## Table of Debye temperature and longitudinal speed of sound for crystals that contain indium

I ran PBE+D3(BJ) calculations in GPAW 26.7.0 on 6 crystals that contain indium to get their Debye temperature and longitudinal speed of sound. The table gives the results. I did not calculate the mean atomic mass. It comes from the chemical formula alone.

```
crystal    structure  mean atomic mass (u)  elastic Debye temperature (K)  longitudinal speed of sound (km/s)
GaIn3P4        P-43m                    67                            317                               5.045
InP      zinc blende                    73                            292                               4.782
InAs     zinc blende                    95                            233                               3.999
InSb     zinc blende                   118                            192                               3.504
InSe       rock salt                    97                            175                               3.447
InTe       NiAs type                   121                            197                               3.344
```

The longitudinal speed of sound ranges from 3.344 km/s for InTe to 5.045 km/s for GaIn3P4. Where the mean atomic mass is higher, the longitudinal speed of sound tends to be lower, with some exceptions. An exception I find is InSb, whose mean atomic mass (118 u) is higher than that of InSe (97 u) while its longitudinal speed of sound (3.504 km/s) is higher than that of InSe (3.447 km/s).